The table lists the mean nearest-neighbour distance, minimum optical phonon frequency and maximum zone-centre phonon frequency without LO shift of 9 crystals of space group I4/mmm, calculated with r2SCAN in VASP.

| crystal | mean nearest-neighbour distance (Å) | min. optical phonon at Γ (cm⁻¹) | max. phonon at Γ, no LO shift (cm⁻¹) |
|---|---|---|---|
| Cr2Al | 2.4361 | 227.20 | 405 |
| BaO2 | 1.8891 | 169.06 | 911 |
| Mg2CdO3 | 2.1024 | 139.46 | 583 |
| HfPd2 | 2.7829 | 133.42 | 192 |
| AlRh2 | 2.5269 | 119.77 | 352 |
| BaBe2P2 | 2.4589 | 106.19 | 575 |
| Hf2Au | 2.9589 | 80.36 | 169 |
| Sr4P2O | 2.6992 | 56.52 | 385 |
| ThPt2Si2 | 2.5943 | 31.98 | 415 |

For most crystals in the table, a larger mean nearest-neighbour distance is accompanied by a lower maximum zone-centre phonon frequency without LO shift. One deviation is found for BaBe2P2 and Cr2Al. The mean nearest-neighbour distance is 2.4589 Å for BaBe2P2 and 2.4361 Å for Cr2Al, while the maximum zone-centre phonon frequency without LO shift is 575 cm⁻¹ and 405 cm⁻¹, so the maximum zone-centre phonon frequency without LO shift of BaBe2P2 is higher despite its larger mean nearest-neighbour distance.